The table reports outward shift of the neighbours and maximum shift of a host atom for 13 point defects in crystals that contain zinc. These values were not measured but calculated, with Stillinger-Weber in LAMMPS.

<table>
<tr><th>crystal</th><th>crystal structure</th><th>defect</th><th>mean outward shift of neighbours (Å)</th><th>max. shift of a host atom (Å)</th></tr>
<tr><td>Zn2CdHgS4</td><td>P3m1</td><td>Cd-on-Zn antisite (site 1 of 2), +2.4% biaxial strain in the (0001) plane, cell of 32 atoms</td><td>0.122</td><td>0.148</td></tr>
<tr><td>ZnCdSeS</td><td>R3m</td><td>Cd-on-Zn antisite, cell of 28 atoms</td><td>0.107</td><td>0.111</td></tr>
<tr><td>Zn3CdSeS3</td><td>P3m1</td><td>Se-on-S antisite (next to 3 Cd and 1 Zn), +3% biaxial strain in the (0001) plane, cell of 32 atoms</td><td>0.054</td><td>0.056</td></tr>
<tr><td>ZnCdTeSe</td><td>P3m1</td><td>Cd-on-Te antisite, cell of 36 atoms</td><td>0.034</td><td>0.044</td></tr>
<tr><td>ZnCd5S6</td><td>P3m1</td><td>S vacancy (site 3 of 6), cell of 47 atoms</td><td>-0.021</td><td>0.021</td></tr>
<tr><td>Zn2HgTe2Se</td><td>P3m1</td><td>Zn-on-Hg antisite, cell of 24 atoms</td><td>-0.106</td><td>0.136</td></tr>
<tr><td>ZnCdHg2Te4</td><td>I-4</td><td>Zn-on-Hg antisite (site 2 of 2), cell of 32 atoms</td><td>-0.108</td><td>0.109</td></tr>
<tr><td>ZnCdSe2</td><td>P-4m2</td><td>Zn-on-Cd antisite, cell of 32 atoms</td><td>-0.114</td><td>0.114</td></tr>
<tr><td>ZnCd2SeS2</td><td>P3m1</td><td>Cd vacancy (next to 1 S and 3 Se), cell of 23 atoms</td><td>-0.287</td><td>0.402</td></tr>
<tr><td>ZnCd3S4</td><td>P-42m</td><td>Cd vacancy (site 2 of 2), −0.5% biaxial strain in the (001) plane, cell of 31 atoms</td><td>-0.456</td><td>0.464</td></tr>
<tr><td>Zn3HgS4</td><td>P-4m2</td><td>Hg vacancy, +1.2% biaxial strain in the (001) plane, cell of 31 atoms</td><td>-0.486</td><td>0.486</td></tr>
<tr><td>Zn2Cd5Se6S</td><td>R3m</td><td>Cd vacancy (site 5 of 5), cell of 41 atoms</td><td>-0.501</td><td>0.536</td></tr>
<tr><td>ZnCdHgSe3</td><td>Imm2</td><td>Hg vacancy, cell of 29 atoms</td><td>-0.526</td><td>0.543</td></tr>
</table>

Values of the outward shift of the neighbours range from -0.526 Å for the Hg vacancy in ZnCdHgSe3 to 0.122 Å for the Cd-on-Zn antisite in Zn2CdHgS4. In most cases, the maximum shift of a host atom is smaller where the outward shift of the neighbours is larger. Counter to the trend, the Cd-on-Zn antisite in Zn2CdHgS4 shows a maximum shift of a host atom of 0.148 Å, which is larger than the 0.021 Å found for the S vacancy in ZnCd5S6, even though the Cd-on-Zn antisite in Zn2CdHgS4 has the larger outward shift of the neighbours (0.122 Å against -0.021 Å).